The 11 crystals of space group I-4 in the table below are compared by their formation energy and Young's modulus, which were computed with SevenNet at the SevenNet-0+D3(BJ) level.

| crystal | formation energy (eV/atom) | Young's modulus (GPa) |
|---|---|---|
| SiGeSn2O8 | -1.931 | 144 |
| ZrHfTiGeO8 | -3.006 | 151 |
| MgCdGe2As4 | -0.153 | 37 |
| ZnAlGaSiAs4 | -0.264 | 65 |
| BSbO4 | -1.678 | 52 |
| BaCaW2S8 | -1.117 | 16 |
| ZrHfSiGeO8 | -2.933 | 243 |
| ZrHfGe2O8 | -2.679 | 221 |
| In2HgS4 | -0.534 | 34 |
| Li2GePbTe4 | -0.425 | 8 |
| YNbSi2O8 | -2.913 | 214 |

The formation energy ranges from -3.006 eV/atom for ZrHfTiGeO8, which has the lowest formation energy, up to -0.153 eV/atom for MgCdGe2As4, which has the highest formation energy. Crystals with a higher formation energy tend to have a lower Young's modulus, although this is a general tendency and not a strict rule.

An example that breaks the trend is ZnAlGaSiAs4, whose formation energy of -0.264 eV/atom is higher than the -1.117 eV/atom of BaCaW2S8, but whose Young's modulus of 65 GPa is higher than the 16 GPa of BaCaW2S8. Taking only the 6 crystals that contain oxygen, the mean formation energy is -2.523 eV/atom, while for the remaining crystals it is -0.499 eV/atom.